Values of Young's modulus and Debye temperature for 9 crystals that contain tin follow. They were calculated with r2SCAN+rVV10 in VASP 6.6.1.

| crystal | structure | Young's modulus (GPa) | elastic Debye temperature (K) |
|---|---|---|---|
| SnC | zinc blende | 228.57 | 484 |
| MgSnTe2 | P4/mmm | 75.23 | 248 |
| SiGeSn2 | P-4m2 | 97.16 | 304 |
| ZrSnO4 | P2_1/c | 280.73 | 594 |
| ZrSn3O8 | R-3 | 298.67 | 599 |
| SnS | rock salt | 86.03 | 293 |
| SnO2 | Pa-3 | 308.90 | 595 |
| GeSnN2 | R-3m | 204.75 | 474 |
| Mg2Sn | antifluorite | 85.32 | 350 |

At 308.90 GPa, the Young's modulus of SnO2 is the highest Young's modulus in the table. At 75.23 GPa, that of MgSnTe2 is the lowest Young's modulus. A higher Debye temperature tends to go with a higher Young's modulus, with some exceptions. The trend does not hold for ZrSn3O8 and SnO2. ZrSn3O8 has the higher Debye temperature, 599 K against 595 K, but its Young's modulus is lower, 298.67 GPa against 308.90 GPa. The mean Young's modulus is 296.10 GPa among the 3 crystals that contain oxygen and 129.51 GPa among the others.